## Worked example: volume per atom and formation energy of crystals of three elements

Consider the 7 crystals of three elements in the table below, whose volume per atom and formation energy have been obtained from SevenNet-l3i5 calculations run in SevenNet.

| crystal | structure | volume per atom (Å³) | formation energy (eV/atom) |
|---|---|---|---|
| NaLiO4 | P2/m | 11.19 | -0.86 |
| VGaC2 | P3m1 | 11.67 | 0.39 |
| Co12PdIr3 | P-6m2 | 12.17 | 0.04 |
| Si3GeO8 | P3 | 16.68 | -2.49 |
| MgZn4S5 | R3m | 20.79 | -0.93 |
| Nb6PbSe16 | Amm2 | 27.10 | -0.48 |
| Y6MgAg | P-6m2 | 29.17 | 0.00 |

The formation energy is highest for VGaC2, at 0.39 eV/atom, and lowest for Si3GeO8, at -2.49 eV/atom. In this set of crystals, knowing the volume per atom tells us little about the formation energy.